Calculated bulk modulus, Young's modulus and density of states near the Fermi level of crystals of space group I4/mmm

Here we look at 6 crystals of space group I4/mmm. Their bulk modulus, Young's modulus and density of states near the Fermi level, as listed below, are results of calculations with WC, performed in SIESTA.

```
crystal      bulk modulus (GPa)  Young's modulus (GPa)  DOS within 0.2 eV of the Fermi level (states/eV per atom)
WSi2                        225                    456                                                      0.084
MoSi2                       211                    431                                                      0.087
NbSi2                       179                    326                                                      0.314
Mg3Sn2As2O2                  67                     95                                                      0.049
Sn                           53                     38                                                      0.539
Na                            9                     11                                                      0.432
```

Of the crystals in the table, WSi2 has the highest Young's modulus, 456 GPa, and Na has the lowest, 11 GPa. In this table, ranking the crystals by bulk modulus and ranking them by Young's modulus give the same sequence in every position. If we separate the 3 crystals that contain silicon from the rest, we find an average Young's modulus of 404 GPa for this group and 48 GPa for the remaining crystals.